For 12 point defects in crystals that contain silicon, the table reports the distance to the site's neighbours and maximum gap near the Fermi level. All entries come from PBE+D3(BJ) calculations that we run in VASP 6.6.1.

```
crystal,crystal structure,defect,mean distance to neighbours (Å),max. gap near the Fermi level (eV)
SiSeS,P3m1,"Sb-doped, cell of 27 atoms",2.61,0.295
SiPCl,Cc,"Se-doped, cell of 30 atoms",2.28,0.452
SiSe2,Ibam,25% Cl,2.66,0.745
Hg2SiO4,Fddd,"Ga-doped, cell of 28 atoms",1.87,0.949
ZnSiN2,R3m,"Bi-doped, cell of 28 atoms",2.26,1.107
GeSiC2,P-6m2,"N-doped, cell of 36 atoms",1.82,1.238
Si5SnC6,R3,10% In,2.16,1.916
ZnAl2SiO6,P-3m1,"Ga-doped, cell of 40 atoms",2.04,2.420
Si3N4,P6_3/m,12.5% C,1.83,2.526
SiS2,Ibam,"O-doped, cell of 36 atoms",1.68,2.710
MgAl2SiO6,P-3m1,"Ga-doped, cell of 40 atoms",2.00,3.081
SiO2,I4/mcm,"Ge-doped, cell of 24 atoms",1.80,4.170
```

The maximum gap near the Fermi level ranges from 0.295 eV for Sb-doped SiSeS to 4.170 eV for Ge-doped SiO2. A larger maximum gap near the Fermi level mostly goes with a smaller distance to the site's neighbours in this set. Compared with Ga-doped Hg2SiO4, Si5SnC6 with 10% In has a larger maximum gap near the Fermi level (1.916 eV against 0.949 eV), yet a larger distance to the site's neighbours (2.16 Å against 1.87 Å), contrary to the trend. Ga-doped MgAl2SiO6 and N-doped GeSiC2 form another exception. Ga-doped MgAl2SiO6 has the larger maximum gap near the Fermi level (3.081 eV versus 1.238 eV), yet its distance to the site's neighbours is larger (2.00 Å versus 1.82 Å). Averaged over the 4 crystals that contain oxygen, the maximum gap near the Fermi level is 2.655 eV. The other crystals give a mean of 1.374 eV.